Calculations with LDA, carried out in GPAW, give the effective hole mass and minimum direct gap of the 13 crystals that contain selenium listed below. The crystal structures had been relaxed beforehand with r2SCAN+D3(BJ). The mean atomic mass follows from the chemical formula alone and is not a result of the calculations.

```
crystal	structure	hole mass (mₑ)	minimum direct gap (eV)	mean atomic mass (u)
GaInSeS2	Cmc2_1	0.8	1.421	65.53
In4SeS3	P1	0.3	1.363	79.30
Sn2Se3S	P-3m1	0.5	0.859	84.40
GeSe2	Ibam	1.4	0.813	76.86
ScSb3Te2Se4	Cm	0.8	0.812	98.13
NbAuSe2O7	Cmcm	2.3	0.751	50.89
GaSe	R3m	0.2	0.737	74.35
Ga6Te2Se3S	Cm	0.3	0.659	78.54
HfSeS	P2/m	0.3	0.637	96.51
Ga4TeSe3	P2/m	0.2	0.523	80.43
ZrHfSe3S	Cm	0.2	0.379	89.78
In3Se2S	Cm	0.1	0.360	89.08
In3TeSeS	Cm	0.2	0.353	97.18
```

On the whole, a larger effective hole mass goes with a larger minimum direct gap in this table. An exception to the tendency is found in NbAuSe2O7 and In4SeS3, where the effective hole mass is larger for NbAuSe2O7 (2.3 mₑ versus 0.3 mₑ) while the minimum direct gap of NbAuSe2O7 is smaller (0.751 eV versus 1.363 eV). In the comparison of HfSeS with GaSe, the tendency is broken once more. Here HfSeS has the larger effective hole mass of the two, at 0.3 mₑ against 0.2 mₑ, whereas its minimum direct gap of 0.637 eV is smaller than the 0.737 eV of GaSe. With 1.421 eV, GaInSeS2 shows the largest minimum direct gap of the set, whereas In3TeSeS, at 0.353 eV, shows the smallest minimum direct gap. These calculations leave open whether each crystal can be made. Several may exist only on paper.